We calculated the elastic constant C13, Poisson's ratio, formation energy and elastic constant C12 for 13 crystals of two elements with r2SCAN in the unnamed code. The results are given in the table.

| crystal | structure | C13 (GPa) | Poisson's ratio | formation energy (eV/atom) | C12 (GPa) |
|---|---|---|---|---|---|
| GeO2 | I-42d | 24.0 | 0.2247 | −1.745 | −7.3 |
| GeO2 | P3_221 | 25.2 | 0.2305 | −1.760 | 23.9 |
| SiSn | NiAs type | 58.9 | 0.3271 | 0.490 | 41.8 |
| PtSe | P4_2/mmc | 106.6 | 0.4005 | −0.378 | 48.6 |
| Si13Ge | R3 | 41.5 | 0.2120 | 0.002 | 50.9 |
| WSi2 | P6_222 | 149.4 | 0.2169 | −0.240 | 82.6 |
| IrRu | P4/mmm | 234.5 | 0.2254 | −0.032 | 127.8 |
| MnB | I4_1/amd | 122.3 | 0.1843 | −0.471 | 144.9 |
| NbIr | P4/mmm | 196.0 | 0.3228 | −0.585 | 155.6 |
| Nb2W3 | I4/mmm | 166.2 | 0.3211 | −0.044 | 168.0 |
| TiO2 | rutile | 165.2 | 0.2823 | −3.318 | 198.2 |
| HfO2 | rutile | 153.9 | 0.2937 | −3.761 | 200.2 |
| NbRe2 | CdI2 type | 222.2 | 0.3018 | −0.074 | 214.6 |

Comparing the columns for elastic constant C12 and formation energy revealed no clear tendency in either direction. The highest formation energy in the table belonged to SiSn, at 0.490 eV/atom, while HfO2 had the lowest formation energy, at −3.761 eV/atom.